# Density of states near the Fermi level, formation energy and volume per atom of crystals of space group P4/mmm that contain molybdenum

The table below gives the density of states near the Fermi level, formation energy and volume per atom of 6 crystals of space group P4/mmm that contain molybdenum, calculated with MS2 in VASP. The mean atomic mass is not a calculated result but follows directly from the chemical formula.

| crystal | DOS within 0.2 eV of the Fermi level (states/eV per atom) | mean atomic mass (u) | formation energy (eV/atom) | volume per atom (Å³) |
|---|---|---|---|---|
| TaW2Mo | 0.36 | 161.15 | −0.0730 | 15.9 |
| TaMo2 | 0.47 | 124.28 | −0.1544 | 16.1 |
| WMo2 | 0.51 | 125.25 | −0.0101 | 15.6 |
| ZrMoN2 | 0.63 | 53.80 | −0.9819 | 11.0 |
| TiRu2Mo | 0.69 | 86.49 | −0.2887 | 14.4 |
| AlRu3Mo2 | 0.87 | 87.02 | −0.1787 | 14.0 |

As a rule, though not without exceptions, the crystals with a larger volume per atom are also those with a higher mean atomic mass. An exception is TaMo2 compared with TaW2Mo: although the volume per atom of TaMo2 is larger (16.1 Å³ against 15.9 Å³), its mean atomic mass is lower (124.28 u against 161.15 u). At 16.1 Å³, the volume per atom of TaMo2 exceeds that of every other entry, and at 11.0 Å³, the volume per atom of ZrMoN2 is below all the rest.